For 6 films with (110) faces we tabulate the work function, net spin moment per atom, surface energy and mean nearest-neighbour distance. These are computed results, obtained with PBE using VASP.

| crystal | crystal structure | film | work function (eV) | net moment per atom (μB) | surface energy (J/m²) | mean nearest-neighbour distance (Å) |
|---|---|---|---|---|---|---|
| Eu2TeS(110) | P4/mmm | 6.2 Å | 3.00 | 3.50 | 0.3 | 2.956 |
| MnFeCoPt(110) | P4mm | 8.2 Å | 4.76 | 2.22 | 1.9 | 2.477 |
| Fe2Ni(110) | I4/mmm | 8.8 Å | 4.40 | 2.02 | 2.3 | 2.465 |
| FeNi2Pt(110) | Pmmm | 6.4 Å | 5.11 | 1.20 | 1.7 | 2.520 |
| CoNiCu(110) | I4mm | 8.8 Å | 4.67 | 0.79 | 2.0 | 2.436 |
| HfCo(110) | CsCl type | 13.4 Å | 3.98 | 0.22 | 1.7 | 2.650 |

The largest mean nearest-neighbour distance in the table belongs to Eu2TeS(110), at 2.956 Å, and the smallest to CoNiCu(110), at 2.436 Å. As a general trend, a crystal with a larger mean nearest-neighbour distance tends to have a lower surface energy. The trend does not hold for Fe2Ni(110) and CoNiCu(110). Although the mean nearest-neighbour distance of Fe2Ni(110) is larger (2.465 Å against 2.436 Å), its surface energy of 2.3 J/m² is higher than the 2.0 J/m² of CoNiCu(110).